Computed change in volume per atom and distance to the site's neighbours of gallium-doped crystals

For 11 gallium-doped crystals, change in volume per atom and distance to the site's neighbours were calculated with PET-MAD-S 1.6 in UPET 0.3.1 and are tabulated below.

| crystal | crystal structure | defect | change in volume (%) | mean distance to neighbours (Å) |
|---|---|---|---|---|
| CuSn2Sb3 | Cc | Ga-doped, cell of 36 atoms | -1.4 | 2.6907 |
| Li2CdAu | Heusler | Ga-doped, cell of 32 atoms | -1.1 | 2.6748 |
| GeSb2Te4 | R-3m | Ga-doped, cell of 28 atoms | -0.3 | 2.9232 |
| ScHf3Al12 | P4mm | Ga-doped, cell of 32 atoms | -0.2 | 2.9128 |
| TaSiAs | P4/nmm | Ga-doped, +1% biaxial strain in the (001) plane, cell of 24 atoms | 0.3 | 2.6030 |
| Si5Ge2Sn5 | Pmm2 | Ga-doped, cell of 24 atoms | 0.5 | 2.5448 |
| Si13Ge3 | Cm | Ga-doped, cell of 32 atoms | 0.5 | 2.3902 |
| Zn6Te5S | Cm | Ga-doped, cell of 36 atoms | 0.5 | 2.6603 |
| NiPtSiGe | Pmn2_1 | Ga-doped, cell of 32 atoms | 0.6 | 2.6503 |
| Si5PbC6 | P3m1 | Ga-doped, cell of 36 atoms | 0.9 | 2.0492 |
| WSi4C5 | R3m | Ga-doped, cell of 40 atoms | 1.1 | 1.9832 |

Among these crystals, Ga-doped WSi4C5 shows the largest change in volume per atom and Ga-doped CuSn2Sb3 the smallest, with 1.1 % and -1.4 %. Crystals with a larger change in volume per atom mostly have a smaller distance to the site's neighbours. Ga-doped GeSb2Te4 and Ga-doped CuSn2Sb3 run against this trend. The change in volume per atom of Ga-doped GeSb2Te4 is larger (-0.3 % against -1.4 %), but its distance to the site's neighbours is larger (2.9232 Å against 2.6907 Å).